### Computed electron affinity and ionisation energy for films with (001) faces

Using GPAW with local orbitals at the PBE level, I obtained the electron affinity and ionisation energy of 12 films with (001) faces, as listed below. Before these calculations, I relaxed the crystal structures with PBEsol.

```
crystal	crystal structure	film	electron affinity (eV)	ionisation energy (eV)
Si5S2O8(001)	–	9 Å, S at the surface	3.6	6.7
ZnO(001)	rock salt	8.5 Å	4.3	5.2
MnS2(001)	Pa-3	5.4 Å	4.7	4.7
TeO2(001)	P4_32_12	11.2 Å	2.6	5.6
TiO2(001)	I4_1/amd	11.9 Å	4.9	6.2
Ta2SbN5(001)	–	10 Å, Sb at the surface	4.4	4.9
SiO2(001)	–	9 Å, O at the surface	3.8	7.8
CaTiO3(001)	Pnma	8.0 Å	3.9	6.1
Ta2NbN5(001)	–	10 Å, Nb at the surface	3.6	4.7
Ge(001)	diamond	4.3 Å, H-capped	3.0	5.3
PbSe(001)	rock salt	12.2 Å	3.3	4.3
Ta2VN5(001)	–	10 Å, V at the surface	4.6	5.5
```

Knowing the electron affinity of a crystal in this table tells me little about its ionisation energy. I find the largest electron affinity for TiO2(001) (4.9 eV) and the smallest for TeO2(001) (2.6 eV).